We computed the net spin moments per atom of 7 crystals of space group P4/mmm at the HSEsol level in VASP, and the table gathers the values. We used structures that had previously been relaxed with PBE. The mean atomic mass is not produced by the calculations but is fixed by the formula.

| crystal | net moment per atom (μB) | mean atomic mass (u) |
|---|---|---|
| Ba2TaFeO6 | 0.5 | 61 |
| La2AlRuO6 | 0.1 | 50 |
| Ba2TaRuO6 | 0.1 | 65 |
| Ba2HfVO6 | 0.1 | 60 |
| La2AlCoO6 | 0.0 | 46 |
| BaCo2Bi2O | 0.7 | 115 |
| Sr2MnPtO6 | 0.4 | 52 |

Of all the entries, BaCo2Bi2O reaches the largest net spin moment per atom (0.7 μB), while La2AlCoO6 has the smallest net spin moment per atom (0.0 μB). Crystals with a higher mean atomic mass mostly show a larger net spin moment per atom too, although not every pair need follow this. Compare Ba2TaRuO6 and Sr2MnPtO6. Ba2TaRuO6 has the higher mean atomic mass, 65 u against 52 u, yet the net spin moment per atom of Ba2TaRuO6, at 0.1 μB, is smaller than the 0.4 μB of Sr2MnPtO6.